# Computed volume per atom, band gap and lattice parameter c in crystals of space group R3 that contain oxygen

The following table gives the volume per atom, band gap and lattice parameter c of 6 crystals of space group R3 that contain oxygen. Every value in it was calculated with optB88-vdW in VASP 6.6.1.

\begin{tabular}{lrrr}
\hline
crystal & volume per atom (Å³) & band gap (eV) & c (Å) \\
\hline
Li2NbPO6 & 9.62 & 3.2 & 13.6530 \\
NaLiNb2O6 & 11.72 & 3.1 & 14.0372 \\
Li2NbSbO6 & 11.39 & 2.9 & 14.2512 \\
KLiNb2O6 & 12.74 & 2.8 & 14.1632 \\
LiNb2AgO6 & 11.95 & 2.1 & 14.1309 \\
Li2NbBiO6 & 11.97 & 1.4 & 14.3359 \\
\hline
\end{tabular}

I find the largest band gap for Li2NbPO6, at 3.2 eV, and the smallest for Li2NbBiO6, at 1.4 eV. Where the band gap is larger, the volume per atom is mostly smaller. Not every pair fits. For NaLiNb2O6 and Li2NbSbO6 the band gap is 3.1 eV and 2.9 eV, the volume per atom 11.72 Å³ and 11.39 Å³, so NaLiNb2O6 has the larger volume per atom in spite of its larger band gap.